**Films with (100) faces: surface energy and mean nearest-neighbour distance**

With UPET, the surface energy and mean nearest-neighbour distance were computed at the PET-OMAD-S level for 11 films with (100) faces, which are collected in the following table.

```
crystal	crystal structure	film	surface energy (J/m²)	mean nearest-neighbour distance (Å)
GaAlN2(100)	Pmn2_1	4.8 Å	2.2	1.84
HfWO4(100)	Pmmm	7.6 Å	1.6	1.95
ScVB2(100)	Pmn2_1	7.6 Å	2.7	2.00
SnO2(100)	P4_2/mnm	4.8 Å	1.3	2.01
CuBiSeO(100)	P4/nmm	3.9 Å	0.5	2.22
CoNiSi2(100)	P2_1	8.9 Å	2.1	2.25
ZrCuSiAs(100)	P4/nmm	3.6 Å	1.5	2.47
TiSiGe(100)	Fdd2	6.1 Å	2.0	2.51
SrPd2Ge2(100)	I4/mmm	8.7 Å	0.9	2.60
SnP(100)	I4mm	11.5 Å	0.7	2.60
MgZnHgTe3(100)	Imm2	11.2 Å	0.3	2.69
```

At the upper end of the range of surface energy lies ScVB2(100) with 2.7 J/m². At the lower end lies MgZnHgTe3(100) with 0.3 J/m². Crystals with a larger mean nearest-neighbour distance tend to have a lower surface energy. One deviation is found for TiSiGe(100) and SnO2(100). The mean nearest-neighbour distance is 2.51 Å for TiSiGe(100) and 2.01 Å for SnO2(100), while the surface energy is 2.0 J/m² and 1.3 J/m², so the surface energy of TiSiGe(100) is higher despite its larger mean nearest-neighbour distance. A further exception is found for CoNiSi2(100) and HfWO4(100): the mean nearest-neighbour distance of CoNiSi2(100) is larger (2.25 Å against 1.95 Å), yet its surface energy is higher (2.1 J/m² against 1.6 J/m²). CuBiSeO(100) and CoNiSi2(100) have nearly the same mean nearest-neighbour distance (2.22 Å and 2.25 Å), but clearly different values of the surface energy (0.5 J/m² and 2.1 J/m²).